### Degree of spin polarisation near the Fermi level and maximum atomic spin moment of crystals of three elements

Listed: 19 crystals of three elements, with their degree of spin polarisation near the Fermi level and maximum atomic spin moment from PBE calculations in VASP 6.6.1. No calculation is needed for the mean atomic mass, which follows from the formula.

```
crystal,structure,degree of spin polarisation (%),max. spin moment of an atom (μB),mean atomic mass (u)
NaCoF3,Cmcm,100.0,2.676,27.78
Eu3CdO4,Pm-3m,92.7,6.519,79.04
LiMnO2,R3m,81.3,3.665,23.47
LuCo4Ni,P-6m2,76.1,1.524,78.23
FeCoPd,P3m1,73.5,2.810,73.73
SrCo2O3,Cmmm,70.8,1.507,42.25
FeCoB2,P2_1/m,67.0,1.097,34.10
VCo2Ge,Heusler,66.0,1.059,60.36
FeBC,P-6m2,63.6,2.647,26.22
Co3PdPt2,P3m1,62.9,1.971,112.23
GaFe2Co,Heusler,59.9,2.214,60.09
CoNiO2,P4/mmm,57.8,2.384,37.41
Zr2TiS6,Immm,54.3,0.216,46.96
FeNiPt,Imm2,48.5,2.903,103.21
LuFeTe3,cubic perovskite,48.2,2.319,122.72
MnFeW2,P4/mmm,43.6,1.819,119.62
Co2NiIr,Pmm2,31.9,1.846,92.19
FeCoB,Ima2,23.2,2.112,41.86
LiFeO2,P6_3mc,14.0,3.842,23.70
```

Sorting by mean atomic mass gives no clear order in the degree of spin polarisation near the Fermi level. Of all entries, NaCoF3 has the highest degree of spin polarisation near the Fermi level and LiFeO2 the lowest: 100.0 % and 14.0 %.